Listed below are the density of states near the Fermi level and substitution energy of 10 hafnium-doped crystals. All values were obtained from PBE calculations in CP2K 2026.2.

| crystal | crystal structure | defect | DOS within 0.4 eV of the Fermi level (states/eV per atom) | substitution energy (eV) |
|---|---|---|---|---|
| TiCo6W | P4/mmm | Hf-doped, cell of 32 atoms | 1.047 | 0.291 |
| ZrNi2 | cubic Laves | Hf-doped, cell of 24 atoms | 1.027 | -0.195 |
| LaSi2 | I4_1/amd | Hf-doped, cell of 30 atoms | 0.485 | 2.068 |
| Nb5C2N3 | Cm | Hf-doped, cell of 30 atoms | 0.480 | -0.036 |
| Zr2BC | R-3m | Hf-doped, cell of 28 atoms | 0.385 | -0.168 |
| TaNbC2 | P-3m1 | Hf-doped, cell of 32 atoms | 0.381 | -0.671 |
| TaNb2P3 | P-6m2 | Hf-doped, cell of 24 atoms | 0.346 | -0.150 |
| NbWCN | P3m1 | Hf-doped, cell of 36 atoms | 0.310 | -2.234 |
| LiTiO2 | I4_1/amd | Hf-doped, cell of 32 atoms | 0.307 | -0.482 |
| NbW2CN2 | P3m1 | Hf-doped, cell of 24 atoms | 0.239 | -0.738 |

Of the crystals in the table, Hf-doped TiCo6W has the highest density of states near the Fermi level (1.047 states/eV per atom) and Hf-doped NbW2CN2 the lowest density of states near the Fermi level (0.239 states/eV per atom). A higher substitution energy is mostly accompanied by a higher density of states near the Fermi level in this table. Hf-doped Nb5C2N3 and Hf-doped ZrNi2 do not follow this trend. Hf-doped Nb5C2N3 has the higher substitution energy (-0.036 eV against -0.195 eV), but its density of states near the Fermi level is lower (0.480 states/eV per atom against 1.027 states/eV per atom). The defects are treated as neutral. Defect energies are given with respect to exchange of atoms with the pure elements.